For 13 crystals of space group R3, maximum atomic spin moment, band gap and volume per atom were calculated with PBEsol in VASP and are tabulated below.

| crystal | max. spin moment of an atom (μB) | band gap (eV) | volume per atom (Å³) |
|---|---|---|---|
| MnBe3CdAu3 | 3.651 | 0.0 | 13.8 |
| Al2CoNiO6 | 0.873 | 0.0 | 8.6 |
| Fe3SeO6 | 3.645 | 0.0 | 10.6 |
| MnCo3Si4 | 0.586 | 0.0 | 10.8 |
| TiGa3O6 | 0.762 | 0.0 | 10.0 |
| ScMnFeBiO6 | 3.491 | 0.0 | 10.9 |
| NbCr2AlSe6 | 2.663 | 0.0 | 19.6 |
| TiRu2BiO6 | 0.470 | 0.0 | 11.5 |
| Ti2MnCrO6 | 4.152 | 0.0 | 10.1 |
| In2FeRuO6 | 3.618 | 0.0 | 11.3 |
| Ti2AlBiO6 | 0.613 | 0.0 | 11.0 |
| AlFeBi2O6 | 3.951 | 0.8 | 11.7 |
| GdGa3O6 | 6.779 | 2.6 | 10.8 |

The volume per atom ranges from 8.6 Å³ for Al2CoNiO6 to 19.6 Å³ for NbCr2AlSe6. No clear trend links the band gap to the volume per atom for these crystals.